Results for films that contain aluminium: surface energy and electron affinity

We ran r2SCAN calculations in VASP 6.6.1 for 21 films that contain aluminium, and the table shows the resulting surface energy and electron affinity.

```
crystal             crystal structure    film  surface energy (J/m²)  electron affinity (eV)
AlGa2In2Sb5(11-20)                R3m   9.0 Å                  0.476                   3.890
AlInAs2(11-20)                   P3m1   4.1 Å                  0.521                   3.561
GaAlSb2(010)                   Pmc2_1   7.5 Å                  0.560                   3.950
AlGa4Sb5(100)                    Imm2   8.8 Å                  0.587                   3.927
AlGa2Sb2As(11-20)                P3m1   6.4 Å                  0.616                   4.702
Al2InSbAs2(100)                  Imm2   8.4 Å                  0.620                   4.001
AlGa3As3P(010)                     Cm   4.0 Å                  0.625                   3.622
Al3Ga2Sb5(11-20)                  R3m   6.5 Å                  0.643                   4.751
Al2AsP(110)                    Pmn2_1   3.4 Å                  0.655                   2.931
AlGa2As2P(010)                   Imm2   4.0 Å                  0.656                   3.598
AlGa2SbAs2(100)                 I-4m2   8.2 Å                  0.672                   3.970
AlInCu2O4(10-10)                P-3m1   8.0 Å                  0.681                   4.180
AlIn2AsP2(010)                     Cm   8.2 Å                  0.728                   3.809
Al2BAsP2(100)                    Imm2   3.7 Å                  0.761                   3.799
Al2Ga3As5(100)                  I-4m2   8.0 Å                  0.772                   4.009
Al2PN(100)                      P-4m2  12.4 Å                  0.976                   4.016
AlGa2P3(100)                       C2   5.8 Å                  1.060                   4.925
Sc4AlN5(010)                     Immm   4.4 Å                  1.201                   2.433
Al4GeO8(001)                     C2/m   7.6 Å                  1.584                   4.329
AlGa2N3(100)                     Imm2   6.3 Å                  2.191                   3.637
Al2GaN3(11-20)                  P-3m1   8.7 Å                  2.911                   3.957
```

The electron affinity spans from 2.433 eV for Sc4AlN5(010) up to 4.925 eV for AlGa2P3(100). For these crystals, surface energy and electron affinity vary largely independently of each other. For Al3Ga2Sb5(11-20) and Al2AsP(110) the surface energy is almost the same (0.643 J/m² versus 0.655 J/m²), yet the electron affinity of Al3Ga2Sb5(11-20) is 4.751 eV and that of Al2AsP(110) is 2.931 eV.